# Band gap, maximum zone-centre phonon frequency without LO shift and mean nearest-neighbour distance across crystals that contain phosphorus

Calculated band gap, maximum zone-centre phonon frequency without LO shift and mean nearest-neighbour distance for 19 crystals that contain phosphorus follow. Method: r2SCAN, program: GPAW.

| crystal | structure | band gap (eV) | max. phonon at Γ, no LO shift (cm⁻¹) | mean nearest-neighbour distance (Å) |
|---|---|---|---|---|
| YP | rock salt | 0.0 | 237.1 | 2.8397 |
| TaP | rock salt | 0.0 | 251.7 | 2.5247 |
| NbP | rock salt | 0.0 | 274.6 | 2.5337 |
| KMgP | P4/nmm | 2.3 | 348.2 | 2.8883 |
| NbP | WC type | 0.0 | 367.1 | 2.5442 |
| TaNb3As2P2 | Pmm2 | 0.0 | 378.9 | 2.5596 |
| AlGa2SbP2 | P3m1 | 0.3 | 397.3 | 2.4154 |
| AlGaSbP | Pmm2 | 0.6 | 397.6 | 2.4708 |
| Al4As3P | P-43m | 1.7 | 400.8 | 2.4187 |
| MoP | WC type | 0.0 | 405.8 | 2.4561 |
| AlP | wurtzite | 2.3 | 437.6 | 2.3715 |
| AlP | zinc blende | 1.9 | 438.3 | 2.3733 |
| AlGaInP3 | P3m1 | 1.5 | 438.5 | 2.3935 |
| Al3Ga3As5P | P3m1 | 1.5 | 439.9 | 2.4363 |
| PtP2 | C2/c | 0.3 | 485.7 | 2.2630 |
| RuP2 | Pnnm | 0.6 | 504.9 | 2.2788 |
| KNa2PS4 | I-42m | 3.0 | 535.3 | 2.3906 |
| Sc2BeP2Te | P-6m2 | 0.7 | 909.8 | 2.3700 |
| Sc2BeP2S | P-6m2 | 0.7 | 931.4 | 2.3124 |

The highest maximum zone-centre phonon frequency without LO shift in the table belongs to Sc2BeP2S (931.4 cm⁻¹), the lowest to YP (237.1 cm⁻¹). In most pairs of crystals, the one with the higher maximum zone-centre phonon frequency without LO shift has the smaller mean nearest-neighbour distance. Compare TaNb3As2P2 and TaP: maximum zone-centre phonon frequency without LO shift is 378.9 cm⁻¹ and 251.7 cm⁻¹, mean nearest-neighbour distance is 2.5596 Å and 2.5247 Å. So TaNb3As2P2 has the higher maximum zone-centre phonon frequency without LO shift but the larger mean nearest-neighbour distance.